The table below collects the minimum optical phonon frequency, formation energy and volume per atom for 7 crystals of space group P3m1, computed with MACE-MPA-0+D3(BJ) in MACE 0.3.16.

| crystal | min. optical phonon at Γ (cm⁻¹) | formation energy (eV/atom) | volume per atom (Å³) |
|---|---|---|---|
| LaYO3 | 111.20 | −3.6871 | 14.93 |
| GdScO3 | 140.21 | −3.6442 | 12.65 |
| CeSO | 22.93 | −2.6714 | 19.60 |
| BaGeCO | 81.89 | −0.6158 | 17.83 |
| MgZnCdTe3 | 24.11 | −0.4987 | 32.25 |
| ZnHgSeS | 31.54 | −0.4637 | 24.34 |
| ScGaIn2As4 | 27.10 | −0.3332 | 27.26 |

As a rough rule in this table, a larger volume per atom goes along with a higher formation energy, with some exceptions. Take LaYO3 and GdScO3, though. The volume per atom of LaYO3 is larger, 14.93 Å³ to 12.65 Å³, but its formation energy, at −3.6871 eV/atom, is lower than the −3.6442 eV/atom of GdScO3. Nothing in the table has a formation energy above that of ScGaIn2As4, −0.3332 eV/atom, or below that of LaYO3, −3.6871 eV/atom. Averaging the formation energy over the 4 crystals that contain oxygen gives −2.6546 eV/atom. Over the others it gives −0.4319 eV/atom. Calculations like these do not tell us whether every one of these crystals can actually be made, and some exist only on paper.